# Net spin moments per atom in crystals that contain tantalum from calculations

I calculated the net spin moments per atom of 9 crystals that contain tantalum with PBE. The program used was VASP. The results are collected in the table. The crystal structures had been relaxed with PBEsol before these calculations. Unlike the other values, the mean atomic mass is not a result of the calculations. It is taken from the formula.

```
crystal            mean atomic mass (u)  net moment per atom (μB)
Ta5V5N12 (P321)                    60.3                     0.090
Mg2TaFeO6 (Fm-3m)                  38.1                     0.101
Zr2TaVC2N2 (Pm)                    58.3                     0.122
Ta4Co6CuRh (Cm)                   103.7                     0.185
TiTa3Co8 (P-4m2)                   88.5                     0.226
TaV2WO8 (Cmm2)                     49.6                     0.241
Ta2NbVO8 (Imm2)                    52.8                     0.253
TiTa2NbCo8 (P3m1)                  81.2                     0.254
TaCrC2 (R-3m)                      64.2                     0.429
```

I could not find a clear trend between the net spin moment per atom and the mean atomic mass in this table.